### Calculated density of states near the Fermi level and Fermi velocity of crystals that contain bismuth

Listed here are the density of states near the Fermi level and Fermi velocity of 9 crystals that contain bismuth, as obtained from PBE calculations run in PySCF. The crystal structures had been relaxed with PBEsol before these calculations. Unlike the other columns, the mean atomic mass is taken from the formula, not from the calculations.

```
crystal           DOS within 0.2 eV of the Fermi level (states/eV per atom)  mean Fermi velocity (×10⁵ m/s)  mean atomic mass (u)
HoBi (rock salt)                                                      7.411                             0.3                186.95
InBi (P4/nmm)                                                         0.267                             6.9                161.90
HgSiBi2 (P3m1)                                                        0.498                             4.7                161.66
InAu2Bi (P-6m2)                                                       0.344                            10.4                179.44
In2BiP (R3m)                                                          0.154                             3.7                117.40
AlBiN2 (P4/mmm)                                                       0.177                             7.6                 65.99
PtBi (NiAs type)                                                      0.468                             8.8                202.03
HgGeBi2 (P3m1)                                                        0.476                             4.5                172.79
PdBi (NiAs type)                                                      0.486                             8.4                157.70
```

Of the crystals in the table, InAu2Bi has the highest Fermi velocity (10.4 ×10⁵ m/s) and HoBi the lowest (0.3 ×10⁵ m/s). Sorting the crystals by Fermi velocity does not bring the density of states near the Fermi level into any recognisable order.